Using the unnamed code, I obtained the band gaps of 11 crystals of space group C2/m at the HSE06 level. These calculated values are listed in the table. The structures used here had been relaxed with PBE in advance. Unlike the other columns, the mean atomic mass is not a result of the calculations but is fixed by the formula.

```
crystal     mean atomic mass (u)  band gap (eV)
Nb4CrN5                     49.4          0.000
Ni3RuN                      58.2          0.000
Nb4AlN5                     46.9          0.000
TaNb4N5                     62.3          0.000
Nb3Cr2N5                    45.3          0.000
YSc4N5                      33.9          0.975
Sc4AlN5                     27.7          1.276
Sc3AlN4                     27.2          1.377
Sc3Al2N5                    25.9          1.773
SiPb2N2Cl2                  77.3          3.476
Pb2SO5                      65.8          4.377
```

I see no systematic connection between the mean atomic mass and the band gap in these data. Averaged over the 4 crystals that contain niobium, the band gap is 0.000 eV. For the other crystals the mean is 1.893 eV.